Crystals of three elements: calculated densities of states near the Fermi level

Below we give the densities of states near the Fermi level for 12 crystals of three elements, as calculated with PBEsol in ABINIT. The geometries stem from an earlier relaxation at the LDA level. Unlike the other columns, the mean atomic mass is not a calculated result. It follows from the formula alone.

| crystal | DOS within 0.2 eV of the Fermi level (states/eV per atom) | mean atomic mass (u) |
|---|---|---|
| MgCuO2 (P-6m2) | 0.43 | 30.0 |
| KYAl8 (C2/m) | 0.29 | 34.4 |
| ZnCuO2 (P3m1) | 0.63 | 40.2 |
| CsYAl8 (C2/m) | 0.26 | 43.8 |
| CdCuO2 (P3m1) | 0.74 | 52.0 |
| TiCo2Sn (Heusler) | 0.45 | 71.1 |
| CuHgO2 (P3m1) | 0.76 | 74.0 |
| SiGeSn2 (Pmm2) | 0.06 | 84.5 |
| TiCo2Bi (Heusler) | 1.32 | 93.7 |
| ScHgPd2 (Heusler) | 0.59 | 114.6 |
| HgPd2Sb (Heusler) | 0.35 | 133.8 |
| AuHgPd2 (Heusler) | 0.29 | 152.6 |

The highest density of states near the Fermi level belongs to TiCo2Bi (1.32 states/eV per atom) and the lowest density of states near the Fermi level to SiGeSn2 (0.06 states/eV per atom). We find no clear trend linking the mean atomic mass to the density of states near the Fermi level across these crystals.